Here 16 films with (11-20) faces appear with their ionisation energy, band gap and electron affinity, each computed with PBE using VASP 6.6.1. The calculations start from structures already relaxed with PBEsol.

| crystal | crystal structure | film | ionisation energy (eV) | band gap (eV) | electron affinity (eV) |
|---|---|---|---|---|---|
| Al3AsP2(11-20) | P3m1 | 5.9 Å | 5.5 | 0.338 | 5.1 |
| Al2GaSb3(11-20) | P3m1 | 10.9 Å | 4.7 | 0.472 | 4.2 |
| Ge2SnTe2Se(11-20) | P3m1 | 6.3 Å | 4.6 | 0.361 | 4.2 |
| GaAlAs2(11-20) | R3m | 8.0 Å | 5.2 | 1.043 | 4.1 |
| Ge2SnSe3(11-20) | P3m1 | 8.0 Å | 4.7 | 0.698 | 4.0 |
| GeSnTeSe(11-20) | R3m | 8.4 Å | 4.6 | 0.593 | 4.0 |
| AlGaInAs3(11-20) | P3m1 | 8.2 Å | 5.1 | 1.093 | 4.0 |
| In3As2P(11-20) | P3m1 | 8.5 Å | 5.0 | 1.019 | 4.0 |
| SnPb4TeSe4(11-20) | R3m | 6.5 Å | 4.4 | 0.438 | 4.0 |
| LiTaO3(11-20) | R3c | 7.7 Å | 7.0 | 3.152 | 3.9 |
| Cd2TeSe(11-20) | R3m | 4.5 Å | 5.5 | 1.948 | 3.5 |
| LiGaO2(11-20) | R-3m | 4.4 Å | 5.5 | 2.019 | 3.4 |
| BaAlSiH(11-20) | P3m1 | 10.8 Å | 3.7 | 0.499 | 3.2 |
| CaCdF4(11-20) | R-3m | 7.6 Å | 7.0 | 4.062 | 2.9 |
| LiNbO2(11-20) | P6_3/mmc | 7.2 Å | 3.0 | 0.352 | 2.7 |
| Cs2NaBr3(11-20) | P-3m1 | 9.5 Å | 5.5 | 3.883 | 1.6 |

The table shows a tendency for the ionisation energy to increase with the band gap. Ge2SnSe3(11-20) and Al3AsP2(11-20) go against this tendency: Ge2SnSe3(11-20) has the larger band gap (0.698 eV against 0.338 eV), yet its ionisation energy is lower (4.7 eV against 5.5 eV).